The elastic constant C12, Young's modulus and longitudinal speed of sound shown here for 18 crystals of three elements come from PBEsol calculations run in the unnamed plane-wave code.

```json
[
  {"crystal": "Cs2WI6", "structure": "Fm-3m", "C12 (GPa)": 9.9, "Young's modulus (GPa)": 17, "longitudinal speed of sound (km/s)": 1.9},
  {"crystal": "CsCd4P3", "structure": "R-3m", "C12 (GPa)": 37.6, "Young's modulus (GPa)": 59, "longitudinal speed of sound (km/s)": 3.7},
  {"crystal": "BaReF6", "structure": "R-3m", "C12 (GPa)": 41.3, "Young's modulus (GPa)": 59, "longitudinal speed of sound (km/s)": 3.7},
  {"crystal": "HfTiAl4", "structure": "F-43m", "C12 (GPa)": 51.5, "Young's modulus (GPa)": 231, "longitudinal speed of sound (km/s)": 6.7},
  {"crystal": "Ti4Al5Ag", "structure": "P4/mmm", "C12 (GPa)": 53.4, "Young's modulus (GPa)": 156, "longitudinal speed of sound (km/s)": 6.6},
  {"crystal": "ScCuSe2", "structure": "I-42d", "C12 (GPa)": 57.8, "Young's modulus (GPa)": 25, "longitudinal speed of sound (km/s)": 4.1},
  {"crystal": "YAgS2", "structure": "P-42_1m", "C12 (GPa)": 58.1, "Young's modulus (GPa)": 85, "longitudinal speed of sound (km/s)": 4.7},
  {"crystal": "CaWO4", "structure": "I4_1/a", "C12 (GPa)": 67.3, "Young's modulus (GPa)": 86, "longitudinal speed of sound (km/s)": 4.5},
  {"crystal": "LaAuPb", "structure": "P6_3mc", "C12 (GPa)": 72.0, "Young's modulus (GPa)": 92, "longitudinal speed of sound (km/s)": 3.2},
  {"crystal": "HfGeS4", "structure": "I4_1/a", "C12 (GPa)": 75.2, "Young's modulus (GPa)": 108, "longitudinal speed of sound (km/s)": 5.3},
  {"crystal": "ScInCu", "structure": "P6_3/mmc", "C12 (GPa)": 82.0, "Young's modulus (GPa)": 117, "longitudinal speed of sound (km/s)": 4.7},
  {"crystal": "ThOs2Ge2", "structure": "I4/mmm", "C12 (GPa)": 134.3, "Young's modulus (GPa)": 208, "longitudinal speed of sound (km/s)": 4.5},
  {"crystal": "Nb3Al3C5", "structure": "P6_3/mmc", "C12 (GPa)": 142.6, "Young's modulus (GPa)": 378, "longitudinal speed of sound (km/s)": 8.7},
  {"crystal": "GaNi7P2", "structure": "I4/mmm", "C12 (GPa)": 149.8, "Young's modulus (GPa)": 219, "longitudinal speed of sound (km/s)": 6.3},
  {"crystal": "HfMnN2", "structure": "P3m1", "C12 (GPa)": 168.0, "Young's modulus (GPa)": 252, "longitudinal speed of sound (km/s)": 6.2},
  {"crystal": "Co3Ni2Pt", "structure": "I4_1/amd", "C12 (GPa)": 185.4, "Young's modulus (GPa)": 300, "longitudinal speed of sound (km/s)": 5.7},
  {"crystal": "HfTaC2", "structure": "P4/nmm", "C12 (GPa)": 203.7, "Young's modulus (GPa)": 529, "longitudinal speed of sound (km/s)": 6.5},
  {"crystal": "TaSeN", "structure": "P4/nmm", "C12 (GPa)": 203.8, "Young's modulus (GPa)": 179, "longitudinal speed of sound (km/s)": 5.1}
]
```

- There is a general tendency here: the longitudinal speed of sound is mostly higher where the Young's modulus is higher.
- Compare ThOs2Ge2 with HfGeS4. Although the Young's modulus of ThOs2Ge2 is higher (208 GPa against 108 GPa), its longitudinal speed of sound is lower, at 4.5 km/s against 5.3 km/s.
- Co3Ni2Pt and Ti4Al5Ag also go against the trend. Co3Ni2Pt has the higher Young's modulus (300 GPa against 156 GPa), yet its longitudinal speed of sound is lower (5.7 km/s against 6.6 km/s).
- The 4 crystals that contain hafnium have a mean Young's modulus of 280 GPa, the others one of 141 GPa.
- The highest Young's modulus in the table belongs to HfTaC2, at 529 GPa, and the lowest Young's modulus belongs to Cs2WI6, at 17 GPa.